# Calculated lattice parameter a and density of states near the Fermi level for crystals of space group P6_3/mmc that contain carbon

For 8 crystals of space group P6_3/mmc that contain carbon, we calculated the lattice parameter a and density of states near the Fermi level with PBE in VASP, and the results are gathered in the table below.

| crystal | a (Å) | DOS within 0.2 eV of the Fermi level (states/eV per atom) |
|---|---|---|
| Zr2SnC | 3.38 | 0.412 |
| Nb2InC | 3.19 | 0.461 |
| Zr2AlC | 3.32 | 0.331 |
| ScTaC2 | 3.23 | 0.154 |
| Cr2AlC | 2.84 | 0.844 |
| Ta2InC | 3.17 | 0.424 |
| Hf2InC | 3.32 | 0.250 |
| V2InC | 3.02 | 0.672 |

Crystals with a larger lattice parameter a mostly have a lower density of states near the Fermi level, although this is a tendency rather than a strict rule. Not every pair follows this. Although Zr2SnC has a larger lattice parameter a than ScTaC2 (3.38 Å against 3.23 Å), its density of states near the Fermi level is higher (0.412 states/eV per atom against 0.154 states/eV per atom). For V2InC 0.672 states/eV per atom, Nb2InC 0.461 states/eV per atom, Ta2InC 0.424 states/eV per atom, which differ only in one element from the same group, the density of states near the Fermi level decreases from each crystal to the next. Cr2AlC has the highest density of states near the Fermi level of the table, 0.844 states/eV per atom. At the other end is ScTaC2, with 0.154 states/eV per atom.